Results for crystals of four elements: elastic constant C11, volume per atom and maximum zone-centre phonon frequency without LO shift

This entry records elastic constant C11, volume per atom and maximum zone-centre phonon frequency without LO shift of 9 crystals of four elements. The values were calculated with rigid-ion Morse, using LAMMPS.

```
crystal              C11 (GPa)  volume per atom (Å³)  max. phonon at Γ, no LO shift (cm⁻¹)
Ba7CaSn8O24 (Pm-3m)      269.4                13.902                                834.70
Ca2ZrSnO6 (P4/mmm)       290.9                13.502                                978.75
SrSc2TiO6 (R3)           270.2                12.533                                806.46
BaTiFe2O6 (R3)           277.2                11.870                                829.73
Mg2Sc3AlO8 (R-3m)        272.8                11.412                                791.79
SrTiFe2O6 (R3)           295.3                11.390                                810.06
ZrTiNi2O6 (R3)           316.6                11.046                                799.72
LiAlSn2O6 (R3)           315.1                10.555                                811.02
ZrZn2GeO6 (R3)           362.4                10.454                                879.19
```

In most pairs of crystals, the one with the larger volume per atom had the lower elastic constant C11. Against this tendency, Ca2ZrSnO6 had a larger volume per atom than Mg2Sc3AlO8 (13.502 Å³ and 11.412 Å³) but a higher elastic constant C11 (290.9 GPa and 272.8 GPa). Crystals that contain zirconium, 3 in all, averaged 323.3 GPa in elastic constant C11, against 283.3 GPa for the remaining ones.